The 9 crystals of space group P2_1/m in the following table are characterised by their bulk modulus and transverse speed of sound, each value being the result of a calculation with PBE in VASP 6.6.1.

| crystal | bulk modulus (GPa) | transverse speed of sound (km/s) |
|---|---|---|
| Al2AsP | 66.61 | 3.7 |
| KPH2 | 10.81 | 1.7 |
| BaCNClO | 29.30 | 2.0 |
| WMoSi4 | 211.91 | 4.8 |
| BaTeCNCl | 15.54 | 1.5 |
| Li4H3IO3 | 18.67 | 1.9 |
| ScGaInN3 | 182.01 | 3.8 |
| LaScO3 | 85.00 | 2.9 |
| Cs2Na2TeS | 16.17 | 1.5 |

The transverse speed of sound and the bulk modulus tend to go together: where the transverse speed of sound is higher, the bulk modulus is mostly higher as well. Compare KPH2 and Cs2Na2TeS. Although the transverse speed of sound of KPH2 is higher (1.7 km/s against 1.5 km/s), its bulk modulus (10.81 GPa) is lower than the 16.17 GPa of Cs2Na2TeS. The bulk moduli range from 10.81 GPa for KPH2 up to 211.91 GPa for WMoSi4.